Using SevenNet with SevenNet-0, we computed the density and volume per atom of 18 crystals of three elements. The table summarizes the results. Unlike the other columns, the mean atomic mass follows directly from the formula.

| crystal | structure | density (g/cm³) | mean atomic mass (u) | volume per atom (Å³) |
|---|---|---|---|---|
| YGa3O6 | R3 | 5.9 | 39.41 | 11.11 |
| Na3SbSe4 | I-43m | 3.9 | 63.33 | 26.80 |
| YGa4N5 | R-3m | 6.7 | 43.78 | 10.82 |
| TaNb5C6 | P-6 | 8.0 | 59.80 | 12.34 |
| Mg4CuAs3 | P-6m2 | 3.8 | 48.19 | 21.16 |
| Ga4AsP3 | R3m | 4.3 | 55.84 | 21.50 |
| CoCuW2 | P4/mmm | 14.7 | 122.54 | 13.88 |
| KIF2 | R-3m | 3.5 | 51.00 | 24.30 |
| Ba2Pt3O8 | R-3m | 7.9 | 75.99 | 16.04 |
| CoNi2Pd | P-6m2 | 9.6 | 70.68 | 12.17 |
| MoSnO4 | Cmmm | 6.2 | 46.44 | 12.39 |
| ZrHfSi2 | P2_1/m | 7.7 | 81.47 | 17.51 |
| BaMn2As2 | I4/mmm | 6.3 | 79.41 | 20.97 |
| Li2InNi | F-43m | 5.1 | 46.85 | 15.21 |
| AlGa5As6 | Cm | 4.8 | 68.76 | 23.74 |
| Cr2WSi6 | C222 | 6.7 | 50.70 | 12.56 |
| Ga3SbAs2 | Cm | 5.2 | 80.13 | 25.64 |
| AlGa5Sb6 | Cm | 5.1 | 92.18 | 30.11 |

The largest volume per atom in the table belongs to AlGa5Sb6 (30.11 Å³), the smallest to YGa4N5 (10.82 Å³). As the volume per atom rises, the density mostly drops, though not in every case. Ba2Pt3O8 runs against this trend: its volume per atom is larger than that of YGa3O6 (16.04 Å³ against 11.11 Å³), yet its density, at 7.9 g/cm³, is higher than the 5.9 g/cm³ of YGa3O6. Despite a larger volume per atom, Ba2Pt3O8 is denser than YGa3O6. Its atoms weigh 75.99 u on average, against 39.41 u, and that accounts for the difference. CoCuW2 is another exception: its volume per atom of 13.88 Å³ is larger than the 10.82 Å³ of YGa4N5, yet its density of 14.7 g/cm³ is higher than the 6.7 g/cm³ of YGa4N5. For CoCuW2 the larger volume per atom is outweighed by heavier atoms, 122.54 u on average against 43.78 u for YGa4N5, so CoCuW2 ends up the denser of the two.